**Comparing electron affinity, minimum direct gap and ionisation energy among single layers**

The table summarizes WC results from Quantum ESPRESSO 7.5 for the electron affinity, minimum direct gap and ionisation energy of 6 single layers. All calculations start from structures that had already been relaxed with PBEsol.

| crystal | electron affinity (eV) | minimum direct gap (eV) | ionisation energy (eV) |
|---|---|---|---|
| Sn2SeS | 3.35 | 0.968 | 4.286 |
| YCl3 | 3.28 | 5.055 | 8.340 |
| Pt3SnSe8 | 4.55 | 1.240 | 5.525 |
| SnSiO3 | 1.86 | 4.008 | 5.620 |
| HfTeSe | 4.72 | 0.913 | 4.815 |
| Hf2SnS6 | 5.48 | 1.576 | 6.521 |

The ionisation energy spans from 4.286 eV for Sn2SeS up to 8.340 eV for YCl3. There is a general trend for the minimum direct gap to be larger where the ionisation energy is higher. Not every crystal follows this pattern. Compare HfTeSe and Sn2SeS, whose ionisation energy values are 4.815 eV and 4.286 eV, respectively. Although the ionisation energy of HfTeSe is higher, its minimum direct gap (0.913 eV) is smaller than that of Sn2SeS (0.968 eV). The 3 crystals that contain selenium have a mean ionisation energy of 4.875 eV, compared with 6.827 eV for the rest. Compare Pt3SnSe8 (ionisation energy 5.525 eV, minimum direct gap 1.240 eV) with SnSiO3 (ionisation energy 5.620 eV, minimum direct gap 4.008 eV): nearly equal in ionisation energy, yet clearly apart in minimum direct gap.